# Calculated volumes per atom for crystals of two elements

For 11 crystals of two elements, we compute the volumes per atom with HSE06, using VASP 6.6.1, and collect the results in the table below. The column for mean atomic mass needs no calculation, since the formula alone determines it.

| crystal | volume per atom (Å³) | mean atomic mass (u) |
|---|---|---|
| Ag2Te (Cmcm) | 28.3 | 114.45 |
| InAs (zinc blende) | 28.4 | 94.87 |
| HgO (wurtzite) | 17.7 | 108.29 |
| Au2S (Pn-3m) | 24.9 | 142.00 |
| CeO2 (fluorite) | 13.1 | 57.37 |
| HgS (wurtzite) | 26.1 | 116.33 |
| SiO2 (P6_322) | 16.0 | 20.03 |
| PbSe (rock salt) | 29.4 | 143.09 |
| Si7Ge (R-3m) | 21.6 | 33.65 |
| WSi2 (I4/mmm) | 13.3 | 80.00 |
| ScN (rock salt) | 11.4 | 29.48 |

PbSe has the largest volume per atom in the table (29.4 Å³), and ScN has the smallest volume per atom (11.4 Å³). Crystals with a larger volume per atom tend to have a higher mean atomic mass as well.

InAs does not follow this trend. Its volume per atom is larger than that of Au2S (28.4 Å³ against 24.9 Å³), but its mean atomic mass is lower (94.87 u against 142.00 u). Taking the 3 crystals that contain oxygen as one group, we obtain a mean volume per atom of 15.6 Å³. The other crystals give 22.9 Å³.